For 13 point defects in crystals that contain nitrogen, the table gives the maximum gap near the Fermi level, change in volume per atom and distance to the site's neighbours as obtained from PBEsol calculations carried out with Quantum ESPRESSO 7.5.

```
crystal,crystal structure,defect,max. gap near the Fermi level (eV),change in volume (%),mean distance to neighbours (Å)
AlN,rock salt,"S-doped, cell of 32 atoms",3.15,6.30,2.233
SiGeN2O,P2_1,16.7% B,3.48,-2.54,1.550
GaN,Cmc2_1,"6.25% C, −1.5% biaxial strain in the (11-20) plane",1.93,0.51,1.937
AlGaInN3,P3m1,16.7% Ge,0.55,0.29,1.906
Si2GeN4,Pm,4.17% C,2.81,0.75,1.833
ScGaN2,R-3m,"Y-doped, cell of 28 atoms",1.41,2.28,2.290
Al5InN6,P3m1,"Mg-doped, cell of 48 atoms",1.68,0.87,2.040
ScGa2InN4,Pm,"S-doped, cell of 32 atoms",1.22,4.20,2.436
AlIn3N4,P-43m,"Zn-doped, cell of 32 atoms",0.27,0.91,2.040
ScAl7N8,Cm,7.14% Hg,2.40,3.19,2.221
Al2Ga3N5,Cm,20% O,1.31,4.11,2.065
CuCSN,P6_3mc,"Cd-doped, cell of 32 atoms",1.07,4.99,2.220
Al2Ga2InN5,R3m,6.67% O,0.48,0.99,2.027
```

As a rule, though not always, a crystal with a larger change in volume per atom also has a larger distance to the site's neighbours. Cd-doped CuCSN and Y-doped ScGaN2 show that the rule can fail. The change in volume per atom is larger for Cd-doped CuCSN (4.99 %) than for Y-doped ScGaN2 (2.28 %), whereas the distance to the site's neighbours is smaller for Cd-doped CuCSN (2.220 Å) than for Y-doped ScGaN2 (2.290 Å). The mean distance to the site's neighbours is 2.316 Å for the 3 crystals that contain scandium and 1.985 Å for all other crystals in the table.